The table that follows gives calculated values of change in volume per atom, distance to the site's neighbours and density of states near the Fermi level for 8 point defects in crystals that contain silicon. All calculations were run in GPAW 26.7.0 with r2SCAN.

```
crystal      crystal structure                      defect  change in volume (%)  mean distance to neighbours (Å)  DOS within 0.4 eV of the Fermi level (states/eV per atom)
Si4GeC3                   Pmm2  Al-doped, cell of 32 atoms                   0.0                             2.01                                                       0.07
Si5Ge2C3                    Cm  Bi-doped, cell of 30 atoms                   2.3                             2.38                                                       0.13
Si2GeSn                   P3m1                      25% In                   5.2                             2.76                                                       0.15
Pd3PtSi2Ge2                 Pm                      25% Sn                   2.9                             2.75                                                       0.26
NiSi                     P2_13                      25% Ga                   1.8                             2.44                                                       0.29
W2Mo2Si5Ge3               Amm2                      25% Sn                   4.5                             2.78                                                       0.34
HfVSi                   P4/nmm                      25% Zr                   0.7                             2.74                                                       0.46
BaAlSi                   P-6m2                    12.5% Ga                   1.0                             2.51                                                       0.47
```

The largest change in volume per atom in the table, 5.2 %, belongs to Si2GeSn with 25% In, whereas Al-doped Si4GeC3 has the smallest, 0.0 %. Crystals with a larger distance to the site's neighbours tend to have a larger change in volume per atom as well. A comparison of HfVSi with 25% Zr with Bi-doped Si5Ge2C3 runs the other way. With 2.74 Å against 2.38 Å, the distance to the site's neighbours of HfVSi with 25% Zr is larger, while its change in volume per atom, 0.7 % against 2.3 %, is smaller. Of the crystals listed, 5 contain germanium. Their mean change in volume per atom is 3.0 %, against 1.2 % for the remainder. A close match in distance to the site's neighbours does not guarantee a similar change in volume per atom. For Si2GeSn with 25% In and HfVSi with 25% Zr, the distance to the site's neighbours is 2.76 Å and 2.74 Å, whereas the change in volume per atom is 5.2 % and 0.7 %.